## Crystals of space group I-4m2 that contain tellurium compared by band gaps

We calculated the band gaps for 10 crystals of space group I-4m2 that contain tellurium with r2SCAN in VASP 6.6.1, and the results are listed below. Keep in mind that the structures were first relaxed with PBEsol, and only then were the values calculated with another method. You do not need a calculation for the mean atomic mass: it comes straight from the formula.

```
crystal      mean atomic mass (u)  band gap (eV)
ZnHg2Te3                      142          0.182
GeBiSbTe4                     131          0.000
Hg5TeS4                       126          0.000
GeSb2Te4                      118          0.000
MgCd4Te5                      111          1.552
ScGeSbTe4                     107          0.000
MgCd4Te3Se2                   101          1.308
Sc2GeTe4                       96          0.422
MgZn2Te3                       90          2.107
Zn5TeSe4                       77          1.642
```

Crystals with a higher mean atomic mass mostly have a smaller band gap. The trend is not followed by ZnHg2Te3 and GeSb2Te4. The mean atomic mass of ZnHg2Te3 is higher (142 u, against 118 u for GeSb2Te4), while the band gap of ZnHg2Te3, at 0.182 eV, is larger than the 0.000 eV of GeSb2Te4.